The table holds calculated minimum direct gap and ionisation energy of 9 films with (111) faces. Method: LDA. Program: CP2K.

| crystal | crystal structure | film | minimum direct gap (eV) | ionisation energy (eV) |
|---|---|---|---|---|
| Ag2O(111) | Pn-3m | 10.9 Å | 0.375 | 5.4 |
| Ge(111) | diamond | 6.6 Å, H-capped | 0.894 | 4.2 |
| Mg2C(111) | antifluorite | 12.5 Å | 0.965 | 2.8 |
| Si(111) | diamond | 12.6 Å, H-capped | 1.757 | 4.7 |
| Na2Te(111) | antifluorite | 12.3 Å | 2.081 | 4.4 |
| Ca3Br2F4(111) | – | 9 Å, Br at the surface | 4.303 | 8.0 |
| CaCl2(111) | fluorite | 7.6 Å | 5.116 | 7.5 |
| Ca3Cl2F4(111) | – | 9 Å, Cl at the surface | 5.541 | 9.1 |
| CaF2(111) | – | 9 Å, F at the surface | 6.998 | 8.3 |

Sorted by ionisation energy, the crystals show a mostly rising minimum direct gap. A crystal with a higher ionisation energy usually has a larger minimum direct gap. Ag2O(111) does not follow this. Its ionisation energy is higher than that of Mg2C(111), 5.4 eV against 2.8 eV. Yet its minimum direct gap is smaller: 0.375 eV against 0.965 eV.

Of the crystals in the table, 4 contain calcium. Mean minimum direct gap of this group: 5.489 eV. Mean minimum direct gap of the others: 1.214 eV. The minimum direct gap is largest for CaF2(111) (6.998 eV) and smallest for Ag2O(111) (0.375 eV).